## Crystals that contain oxygen: minimum direct gaps

We consider 9 crystals that contain oxygen. Their minimum direct gaps were calculated with Quantum ESPRESSO at the r2SCAN level and are listed below. The calculations use structures that had previously been relaxed with PBE. The mean atomic mass is included for reference. It is derived from the formula, not from the calculations.

| crystal | structure | mean atomic mass (u) | minimum direct gap (eV) |
|---|---|---|---|
| CuAg7O4 | R-3m | 73.55 | 0.165 |
| SrHfO3 | P4mm | 62.82 | 4.241 |
| Rb2O | R-3m | 62.31 | 0.707 |
| HfTiO4 | P2_1/m | 48.39 | 3.969 |
| HfTi3O8 | Immm | 37.51 | 2.588 |
| MgZn2O3 | P3m1 | 33.84 | 1.644 |
| TiSiO4 | P2 | 23.32 | 4.232 |
| Al2O3 | R-3c | 20.39 | 6.480 |
| MgSiO3 | R3c | 20.08 | 5.786 |

Al2O3 shows the largest minimum direct gap in the table (6.480 eV), while the smallest belongs to CuAg7O4 (0.165 eV). As the mean atomic mass increases, the minimum direct gap mostly decreases. Compare SrHfO3 with MgZn2O3. The mean atomic mass is higher for SrHfO3 (62.82 u, against 33.84 u), while the minimum direct gap of SrHfO3 is larger (4.241 eV, against 1.644 eV). The mean atomic mass of SrHfO3, 62.82 u, lies close to that of Rb2O, 62.31 u. The minimum direct gap, however, is 4.241 eV for SrHfO3 and 0.707 eV for Rb2O.